### Crystals of the Cu3Au type: density of states near the Fermi level and Young's modulus

Values of density of states near the Fermi level and Young's modulus for 11 crystals of the Cu3Au type are given below. They were calculated with GPAW at the PBEsol level.

```
crystal,DOS within 0.2 eV of the Fermi level (states/eV per atom),Young's modulus (GPa)
Au3Sn,0.4,25.3
Mg3Sn,0.4,65.6
GaIr3,1.1,264.5
LaGe3,0.6,115.3
HfZn3,0.6,129.0
GaAu3,0.4,45.3
PtMo3,0.8,345.1
Al3Ir,0.3,173.8
Co3Au,1.0,288.8
Fe3Au,1.0,191.4
ZrIn3,0.6,59.9
```

Crystals with a higher Young's modulus mostly have a higher density of states near the Fermi level as well. Compare Al3Ir with ZrIn3. The Young's modulus is 173.8 GPa for Al3Ir and 59.9 GPa for ZrIn3. The density of states near the Fermi level is 0.3 states/eV per atom for Al3Ir and 0.6 states/eV per atom for ZrIn3, so Al3Ir has the lower density of states near the Fermi level despite its higher Young's modulus. PtMo3 has the highest Young's modulus in the table, at 345.1 GPa. Au3Sn has the lowest, at 25.3 GPa.